# Calculated maximum atomic spin moment, distance to the site's neighbours, gap between filled and empty levels and change in volume per atom for point defects in crystals that contain silicon

The table below lists the maximum atomic spin moment, distance to the site's neighbours, gap between filled and empty levels and change in volume per atom of 7 point defects in crystals that contain silicon, calculated with PBE in VASP.

```
crystal,crystal structure,defect,max. spin moment of an atom (μB),mean distance to neighbours (Å),gap between filled and empty levels (eV),change in volume (%)
Zr2SiGeO8,I-4,"Ta-doped, cell of 24 atoms",0.7,2.1831,0.34,-1.3
SiGe2Sn3N8,Pm,6.25% C,0.4,1.9489,0.60,0.8
Si2GeN4,Pm,12.5% C,0.4,1.8303,0.20,2.7
Sc2Si2O7,C2/m,"Al-doped, cell of 33 atoms",0.3,1.7766,0.38,1.5
HfSiC2,R3m,"Y-doped, +2.25% biaxial strain in the (0001) plane, cell of 28 atoms",0.3,2.3075,0.13,0.9
SiO2,C2/c,"Al-doped, cell of 24 atoms",0.2,1.7492,0.00,4.3
YNbSi2O8,I-4m2,25% Ga,0.1,1.8317,0.00,3.6
```

The 3 crystals that contain germanium have a mean gap between filled and empty levels of 0.38 eV, while the remaining ones average 0.13 eV. The gap between filled and empty levels and the change in volume per atom largely move against each other, and a smaller change in volume per atom is found mostly among the crystals whose gap between filled and empty levels is larger. Among the crystals that break the pattern are SiGe2Sn3N8 with 6.25% C and Ta-doped Zr2SiGeO8, where a larger gap between filled and empty levels for SiGe2Sn3N8 with 6.25% C (0.60 eV against 0.34 eV) goes with a larger change in volume per atom (0.8 % against -1.3 %).